Maximum shift of a host atom and gap between filled and empty levels of lead vacancies in crystals that contain oxygen

Below are the maximum shift of a host atom and gap between filled and empty levels of 7 lead vacancies in crystals that contain oxygen. The values come from PBEsol calculations done in the unnamed code, not from measurement.

| crystal | crystal structure | defect | max. shift of a host atom (Å) | gap between filled and empty levels (eV) |
|---|---|---|---|---|
| ZrTiPb2O6 | Pmm2 | Pb vacancy, cell of 29 atoms | 0.78 | 1.15 |
| ScNbPb2O6 | Amm2 | Pb vacancy, cell of 29 atoms | 0.68 | 0.67 |
| MoPbO4 | I4_1/a | Pb vacancy, cell of 23 atoms | 0.67 | 0.49 |
| ScTaPb2O6 | Amm2 | Pb vacancy, cell of 29 atoms | 0.65 | 0.67 |
| TiSnPb2O6 | P4mm | Pb vacancy, cell of 39 atoms | 0.52 | 0.31 |
| KNaLi6Pb2O8 | P1 | Pb vacancy (site 1 of 2), cell of 35 atoms | 0.44 | 0.00 |
| PbO2 | Pbcn | Pb vacancy, cell of 23 atoms | 0.41 | 0.00 |

The gap between filled and empty levels and the maximum shift of a host atom broadly follow each other in this table: where one is larger, the other is mostly larger. Against the tendency, the maximum shift of a host atom of the Pb vacancy in ScTaPb2O6 is smaller than that of the Pb vacancy in MoPbO4 (0.65 Å against 0.67 Å), even though the Pb vacancy in ScTaPb2O6 has the larger gap between filled and empty levels (0.67 eV against 0.49 eV).